## Survey of gap between filled and empty levels and distance to the site's neighbours in phosphorus-doped crystals that contain arsenic

This table collects the gap between filled and empty levels and distance to the site's neighbours of 7 phosphorus-doped crystals that contain arsenic. The values come from r2SCAN calculations carried out in VASP.

```
crystal    crystal structure                     defect  gap between filled and empty levels (eV)  mean distance to neighbours (Å)
AlIn2As3               I-4m2  P-doped, cell of 30 atoms                                      0.83                           2.4918
ZnAlAsSe                 R3m  P-doped, cell of 28 atoms                                      0.00                           2.3144
Al3Ga4As7                R3m  P-doped, cell of 42 atoms                                      1.35                           2.3865
Al2In3As5                 Cm  P-doped, cell of 30 atoms                                      1.01                           2.5147
MgSiAs2                I-42d  P-doped, cell of 32 atoms                                      1.51                           2.4154
Ga3InAs4                P3m1  P-doped, cell of 48 atoms                                      0.33                           2.4099
Al2Ga3As5                R3m  P-doped, cell of 30 atoms                                      1.36                           2.3849
```

The distance to the site's neighbours and the gap between filled and empty levels show no evident connection here.